Films with (110) faces and their ionisation energy and band gap

Table entries give the ionisation energy and band gap for 8 films with (110) faces. These values come from LDA calculations carried out in SIESTA 5.4.2. The structures were not relaxed at the level used here. They were relaxed beforehand with PBEsol.

```
crystal	crystal structure	film	ionisation energy (eV)	band gap (eV)
C(110)	diamond	5.0 Å, H-capped	3.8	3.018
Na2PS3(110)	C2/m	11.1 Å	4.8	2.749
HfSiO4(110)	I4_1/amd	9.3 Å	8.1	4.351
InP(110)	zinc blende	16.7 Å	5.2	1.032
SiO2(110)	C222_1	4.4 Å	8.7	5.588
GaSb(110)	zinc blende	8.6 Å	4.6	0.542
ZrHfO4(110)	I4_1/a	3.6 Å	6.4	3.590
CsKSiF6(110)	F-43m	9.1 Å	8.1	6.824
```

In general, the band gap rises with the ionisation energy, though not in every case. The tendency does not hold for InP(110) and C(110): InP(110) has the higher ionisation energy, 5.2 eV against 3.8 eV, but a smaller band gap, 1.032 eV against 3.018 eV.